### Calculated bulk modulus, transverse speed of sound and formation energy for crystals that contain lutetium

I ran SevenNet-0 calculations in SevenNet 0.13.0 for 14 crystals that contain lutetium. The table gives their bulk modulus, transverse speed of sound and formation energy.

<table>
<tr><th>crystal</th><th>structure</th><th>bulk modulus (GPa)</th><th>transverse speed of sound (km/s)</th><th>formation energy (eV/atom)</th></tr>
<tr><td>LuGaO3</td><td>R-3</td><td>176.87</td><td>2.77</td><td>-2.730</td></tr>
<tr><td>LuTa2AlO8</td><td>Immm</td><td>178.90</td><td>3.27</td><td>-3.076</td></tr>
<tr><td>LuCuO3</td><td>cubic perovskite</td><td>190.89</td><td>3.05</td><td>-1.721</td></tr>
<tr><td>LuScSi2O7</td><td>C2</td><td>148.67</td><td>3.69</td><td>-3.262</td></tr>
<tr><td>LuAlO3</td><td>R3m</td><td>183.59</td><td>3.36</td><td>-3.334</td></tr>
<tr><td>LuGa3O6</td><td>Cm</td><td>140.33</td><td>2.82</td><td>-2.321</td></tr>
<tr><td>LuZrHf2</td><td>Pmm2</td><td>86.23</td><td>0.98</td><td>0.060</td></tr>
<tr><td>LuYO3</td><td>P3m1</td><td>152.25</td><td>2.14</td><td>-3.577</td></tr>
<tr><td>LuTaSiGeO8</td><td>I-4m2</td><td>192.40</td><td>3.34</td><td>-2.696</td></tr>
<tr><td>LaLuTa2O8</td><td>C2</td><td>138.71</td><td>2.58</td><td>-3.287</td></tr>
<tr><td>LaLu3S4</td><td>Pm-3m</td><td>98.95</td><td>1.93</td><td>-1.903</td></tr>
<tr><td>LaLuTa2O8</td><td>P-1</td><td>136.62</td><td>2.54</td><td>-3.292</td></tr>
<tr><td>LuSc7Te</td><td>P-6</td><td>62.74</td><td>1.73</td><td>-0.294</td></tr>
<tr><td>LaLuCu2O4</td><td>C2/m</td><td>102.90</td><td>1.97</td><td>-2.402</td></tr>
</table>

- Crystals with a higher transverse speed of sound mostly have a higher bulk modulus as well. It is a tendency, not a strict rule.
- Against this, LuScSi2O7 has a higher transverse speed of sound than LuCuO3 (3.69 km/s against 3.05 km/s). Its bulk modulus, 148.67 GPa, is lower than that of LuCuO3, 190.89 GPa.
- LuTaSiGeO8 comes out with the highest bulk modulus, 192.40 GPa. At the other end is LuSc7Te, with 62.74 GPa.
- Split the table by whether the crystals contain oxygen. The 11 that do average 158.38 GPa in bulk modulus, the others 82.64 GPa.